### Calculated density and Debye temperature for crystals that contain iodine

We calculated the density and Debye temperature of 13 crystals that contain iodine with PBEsol, using VASP. The results are listed below.

```
crystal   structure  density (g/cm³)  elastic Debye temperature (K)
LiI        wurtzite            3.495                          120.7
Cs2PtI6       Fm-3m            5.652                          100.2
SrIF         P4/nmm            4.946                          188.4
Rb4I3Cl       Pm-3m            3.430                          120.3
Cs3KI4        Pm-3m            3.676                          100.0
K2HI         P4/mmm            2.316                          173.2
RbI       CsCl type            4.267                          129.6
Ca2SbI         R-3m            4.083                          202.5
CsSnI2Br     P4/mmm            4.420                          132.1
CsSnICl2     P4/mmm            3.922                          154.2
InI            Cmcm            5.791                          140.6
K2IF         P4/mmm            2.693                          177.0
Li4I3Cl       Pm-3m            3.881                          231.4
```

In this table the Debye temperature and the density show no clear relation. Cs2PtI6 and Cs3KI4 have nearly the same Debye temperature, 100.2 K and 100.0 K, but clearly different densities: 5.652 g/cm³ and 3.676 g/cm³. The density ranges from 2.316 g/cm³ for K2HI to 5.791 g/cm³ for InI.